This section collects band gap and formation energy for 15 crystals of space group R-3. The values are results of PBE calculations carried out with SIESTA. The mean atomic mass requires no calculation of the crystal. It is obtained from the formula alone.

```
crystal     band gap (eV)  mean atomic mass (u)  formation energy (eV/atom)
Na2TaNbO6           2.126                 41.58                      −2.645
Na2HfWO6            2.272                 50.43                      −2.592
Sr2LaIrO6           0.000                 60.24                      −2.451
Ti2SnPbO6           2.125                 51.76                      −2.214
TaCd2BiO6           2.009                 71.07                      −1.839
ZnSnO3              1.106                 46.42                      −1.490
ZnIn2GeO6           1.161                 46.36                      −1.460
Li16Ta2N8O          3.423                 22.26                      −1.059
La2CoNiSe6          0.000                 86.93                      −1.014
Ir3RuO8             0.000                 67.14                      −0.855
LaMo6Se8            0.000                 89.76                      −0.759
Ti3Ni4              0.000                 54.05                      −0.406
Ta3Ni4              0.000                111.09                      −0.179
PdPt3Bi8            0.000                196.96                      −0.157
Ni6Pd               0.000                 65.51                       0.027
```

There is a general tendency for the band gap to be smaller in crystals whose formation energy is higher. An exception is found in Li16Ta2N8O and Sr2LaIrO6. The formation energy is −1.059 eV/atom for Li16Ta2N8O and −2.451 eV/atom for Sr2LaIrO6, so Li16Ta2N8O has the higher formation energy, while its band gap, 3.423 eV, is larger than that of Sr2LaIrO6, 0.000 eV.